### Point defects in crystals that contain selenium compared by defect formation energy and outward shift of the neighbours

The following table collects calculated defect formation energy and outward shift of the neighbours for 9 point defects in crystals that contain selenium. We obtain them with PET-MAD-S 1.6 in UPET 0.3.1.

\begin{tabular}{lrrrr}
\hline
crystal & crystal structure & defect & defect formation energy (eV) & mean outward shift of neighbours (Å) \\
\hline
PtSn3SeS7 & R3m & Pt-on-Sn antisite, cell of 24 atoms & -0.01 & -0.171 \\
Cd2SeS & P3m1 & Se-on-S antisite, cell of 36 atoms & 0.12 & 0.082 \\
Cd4SeS3 & P3m1 & Se-on-S antisite (site 1 of 3), cell of 32 atoms & 0.16 & 0.075 \\
Zr4HfSe10 & R-3m & Se vacancy (site 2 of 5), cell of 44 atoms & 0.31 & 0.039 \\
Cu2ZnSnSe4 & I-4 & Cu vacancy (site 1 of 2), cell of 31 atoms & 0.37 & -0.084 \\
BiSbTe2Se & – & Se-on-Sb antisite (next to 1 Se and 5 Te), sheet, cell of 20 atoms & 0.93 & 0.132 \\
Zn2Hg3Te4Se & R3m & Zn vacancy (next to 4 Te), cell of 29 atoms & 2.08 & -0.119 \\
CdSn3Se4 & R-3m & Sn-on-Se antisite (next to 6 Sn), cell of 32 atoms & 2.08 & -0.041 \\
SnPb4Se5 & R-3m & Se vacancy (site 1 of 3), cell of 29 atoms & 2.50 & -0.038 \\
\hline
\end{tabular}

- The lowest defect formation energy belongs to the Pt-on-Sn antisite in PtSn3SeS7 (-0.01 eV), the highest defect formation energy to the Se vacancy in SnPb4Se5 (2.50 eV).
- Across the table, the outward shift of the neighbours and the defect formation energy vary without any evident connection.
- On average, the defect formation energy is 0.09 eV for the 3 crystals that contain sulfur and 1.38 eV for the rest.

Neutral defects are considered throughout, and the energies use the pure elements as the reservoir for exchanged atoms.